# Computed density of states near the Fermi level and Fermi velocity for crystals that contain silver

We calculated the density of states near the Fermi level and Fermi velocity of 12 crystals that contain silver with TPSS, running the calculations in VASP 6.6.1. The table gathers the results. Before these calculations, the crystal structures had been relaxed with a different method, r2SCAN. One column needs no calculation at all: the mean atomic mass comes straight from the formula.

```
crystal,structure,DOS within 0.2 eV of the Fermi level (states/eV per atom),mean atomic mass (u),mean Fermi velocity (×10⁵ m/s)
TiAl2Ag,P3m1,0.924,52.43,2.363
TiIn2Ag,P3m1,0.757,96.34,2.620
YAg,Cmcm,0.900,98.39,3.299
NbAg,Pmma,0.611,100.39,4.645
AgMo,Cmme,0.597,101.91,5.616
CaAg,Cmcm,0.582,73.97,5.636
AlCuAgPt,Pmmm,0.365,98.37,7.276
AgBi3,Cmmm,0.548,183.70,7.814
LiAg,Cmcm,0.276,57.41,9.557
In3Ag,Cmmm,0.398,113.08,11.352
MgAg,Cmcm,0.302,66.09,11.635
Cu2AgSn,Heusler,0.216,88.42,12.318
```

As a rough rule, crystals with a higher Fermi velocity tend to have a lower density of states near the Fermi level. Not every pair follows this rule. YAg has a higher Fermi velocity than TiIn2Ag (3.299 ×10⁵ m/s against 2.620 ×10⁵ m/s), yet its density of states near the Fermi level is higher: 0.900 states/eV per atom against 0.757 states/eV per atom. For Fermi velocity, the table runs from 2.363 ×10⁵ m/s for TiAl2Ag up to 12.318 ×10⁵ m/s for Cu2AgSn.